For 11 films with (10-10) faces, the work function, density of states near the Fermi level and net spin moment per atom were calculated with LDA, using SIESTA 5.4.2. The results are gathered in the table below. Before these calculations, the structures had been relaxed with another method, PBEsol.

```
crystal          crystal structure                     film  work function (eV)  DOS within 0.2 eV of the Fermi level (states/eV per atom)  net moment per atom (μB)
Fe3Se2S(10-10)                   –   10 Å, S at the surface                 5.2                                                      1.266                      1.05
NiPd(10-10)                   R-3m                    4.6 Å                 5.1                                                      1.783                      0.57
MnPdTe2(10-10)               P-3m1                    7.1 Å                 4.9                                                      0.595                      0.93
Mn3Sb2P(10-10)                   –   10 Å, P at the surface                 4.8                                                      0.841                      1.47
Cr3NiSb4(10-10)              P-3m1                   10.3 Å                 4.8                                                      0.646                      1.10
Mn3Sb2As(10-10)                  –  10 Å, As at the surface                 4.8                                                      0.758                      1.51
CrTe(10-10)              NiAs type                   14.0 Å                 4.7                                                      0.701                      1.78
FeNi(10-10)                   R-3m                    3.6 Å                 4.7                                                      1.216                      1.76
Mn3BiSb2(10-10)                  –  10 Å, Bi at the surface                 4.4                                                      0.786                      1.50
NbFe2(10-10)              P6_3/mmc                    8.1 Å                 4.1                                                      1.579                      0.66
Ti2CrN3(10-10)               P-3m1                   10.3 Å                 3.6                                                      0.463                      0.22
```

If we compare the density of states near the Fermi level with the net spin moment per atom, no clear pattern appears in this set of crystals. Of all the crystals listed, CrTe(10-10) has the largest net spin moment per atom, at 1.78 μB. The smallest net spin moment per atom belongs to Ti2CrN3(10-10), at 0.22 μB.